Using VASP 6.6.1 with PBEsol, the minimum direct gap, effective hole mass and volume per atom were calculated for 11 crystals that contain indium, and the results are collected below. The mean atomic mass requires no calculation beyond the formula and is given for reference.

| crystal | minimum direct gap (eV) | hole mass (mₑ) | mean atomic mass (u) | volume per atom (Å³) |
|---|---|---|---|---|
| Ga3In2N5 (C2) | 0.64 | 0.20 | 51 | 12.87 |
| Al3InAs2P2 (Pmm2) | 1.26 | 0.25 | 51 | 22.82 |
| GaInTe5 (I-4) | 0.77 | 0.29 | 118 | 31.68 |
| Al3InAsP3 (Cm) | 1.66 | 0.30 | 45 | 22.19 |
| InBN2 (R3m) | 0.82 | 0.33 | 38 | 10.41 |
| Sc2AlIn3N6 (Pmm2) | 1.12 | 0.48 | 45 | 11.47 |
| AlGa3InN5 (Cm) | 1.42 | 0.58 | 42 | 9.89 |
| In2B3N5 (Imm2) | 1.34 | 0.76 | 33 | 8.90 |
| LiInMoO4 (Cm) | 2.42 | 1.11 | 40 | 17.90 |
| Ga2InBiO6 (P-3m1) | 1.68 | 2.02 | 56 | 12.46 |
| ScInCu2O4 (P312) | 1.27 | 2.61 | 44 | 13.19 |

- In terms of minimum direct gap, LiInMoO4 (2.42 eV) and Ga3In2N5 (0.64 eV) mark the two ends of the range.
- Effective hole mass and minimum direct gap broadly go together in this set, with a larger effective hole mass usually matched by a larger minimum direct gap.
- The tendency does not hold for ScInCu2O4 compared with Al3InAsP3. Although the effective hole mass of ScInCu2O4 is larger, 2.61 mₑ as opposed to 0.30 mₑ, its minimum direct gap of 1.27 eV is smaller than the 1.66 eV of Al3InAsP3.
- The comparison of InBN2 with Al3InAs2P2 yields a further exception. Of the two, InBN2 has the larger effective hole mass, 0.33 mₑ as opposed to 0.25 mₑ. Its minimum direct gap, however, is smaller: 0.82 eV for InBN2 against 1.26 eV for Al3InAs2P2.
- Averaged over the 3 crystals that contain oxygen, the minimum direct gap is 1.79 eV. For the remaining crystals the mean is 1.13 eV.

These results do not indicate whether each crystal can actually be prepared. Some of the crystals exist only in calculations.